Each row holds one of 15 point defects in crystals that contain niobium. The columns give the maximum shift of a host atom, defect formation energy and outward shift of the neighbours, calculated with MACE-MPA-0 in MACE.

| crystal | crystal structure | defect | max. shift of a host atom (Å) | defect formation energy (eV) | mean outward shift of neighbours (Å) |
|---|---|---|---|---|---|
| Ba2NbSnO6 | P4/mmm | O vacancy (next to 1 Nb and 1 Sn), cell of 29 atoms | 0.7 | 4.608 | -0.3 |
| Li2TaNbO6 | R3 | O vacancy (site 2 of 2), cell of 39 atoms | 0.2 | 5.068 | 0.2 |
| Ba2ZrNbO6 | P4/mmm | Ba vacancy, cell of 29 atoms | 0.1 | 2.387 | 0.1 |
| Zr2Hf2NbN5 | R3m | N vacancy (next to 3 Nb and 3 Zr), cell of 39 atoms | 0.1 | 1.819 | -0.1 |
| TaNb5C2N4 | Cm | Nb vacancy (site 3 of 5), cell of 23 atoms | 0.1 | 1.812 | 0.1 |
| TaNbAs2 | Imm2 | As vacancy (next to 2 Nb and 4 Ta), −2.4% biaxial strain in the (001) plane, cell of 35 atoms | 0.1 | 3.191 | -0.1 |
| YNbO4 | P2/c | O vacancy (4-fold site), cell of 23 atoms | 0.1 | 5.498 | 0.1 |
| TaNbCo4 | F-43m | Ta-on-Co antisite, cell of 24 atoms | 0.1 | 0.655 | 0.0 |
| NbCr2 | cubic Laves | Nb-on-Cr antisite, cell of 24 atoms | 0.1 | 0.815 | 0.1 |
| Nb15In | Pm-3m | In-on-Nb antisite (site 2 of 4), cell of 32 atoms | 0.1 | 0.033 | 0.1 |
| Ta2NbAl12W | Pmmm | Al vacancy (site 5 of 6), cell of 31 atoms | 0.1 | 1.771 | 0.0 |
| Y2TaNbO8 | C2 | Ta-on-Nb antisite, cell of 48 atoms | 0.0 | -0.953 | 0.0 |
| NbMo | Cmmm | Nb-on-Mo antisite, cell of 32 atoms | 0.0 | 0.218 | 0.0 |
| NbAl10Mo | R-3 | Mo-on-Nb antisite, cell of 48 atoms | 0.0 | 0.094 | 0.0 |
| TiTa2NbC4 | R3m | Nb-on-Ta antisite (site 1 of 2), cell of 32 atoms | 0.0 | 0.250 | 0.0 |

A larger maximum shift of a host atom tends to go with a higher defect formation energy. The rule does not hold for every pair. The In-on-Nb antisite in Nb15In and the Nb-on-Ta antisite in TiTa2NbC4 go against this tendency. The In-on-Nb antisite in Nb15In has the larger maximum shift of a host atom of the two (0.1 Å against 0.0 Å). Yet its defect formation energy is lower (0.033 eV against 0.250 eV). The pure elements serve as the source and sink of exchanged atoms. All defects are neutral.